Using PET-MAD-S 1.6 in UPET 0.3.1, I worked out the mean nearest-neighbour distance, elastic constant C13 and elastic constant C44 for 13 crystals that contain tin, and these calculated values make up the table below.

| crystal | structure | mean nearest-neighbour distance (Å) | C13 (GPa) | C44 (GPa) |
|---|---|---|---|---|
| CuAuSn2 | R-3 | 2.63 | 56 | 28 |
| Tl2SnAs2S6 | P-3 | 2.46 | 13 | 10 |
| SnPbP2 | P-6m2 | 2.72 | 17 | 30 |
| LaPt2Sn | P4/mmm | 3.04 | 83 | 5 |
| AlSnS2F | P4/mmm | 2.31 | 37 | 53 |
| Rb2SnPbI6 | P4/mmm | 3.37 | 5 | 4 |
| Si4SnC5 | I-4 | 1.92 | 122 | 208 |
| NaSnN | P6_3mc | 2.29 | 18 | 44 |
| AlAuSn2 | P-3m1 | 2.76 | 53 | 22 |
| AgAuPdSn2 | P3m1 | 2.76 | 70 | 4 |
| Cu3Au2PdSn6 | R3 | 2.62 | 55 | 34 |
| Ag2SnBi | P-6m2 | 3.00 | 59 | 2 |
| GeSn5N8 | I-4 | 1.97 | 91 | 82 |

Broadly speaking, the elastic constant C44 falls as the mean nearest-neighbour distance rises, though there are some exceptions. SnPbP2 and Tl2SnAs2S6 are a case where the tendency fails, since SnPbP2 has the larger mean nearest-neighbour distance (2.72 Å compared with 2.46 Å) but an elastic constant C44 that is higher (30 GPa compared with 10 GPa). The mean nearest-neighbour distance is largest for Rb2SnPbI6, at 3.37 Å, and smallest for Si4SnC5, at 1.92 Å.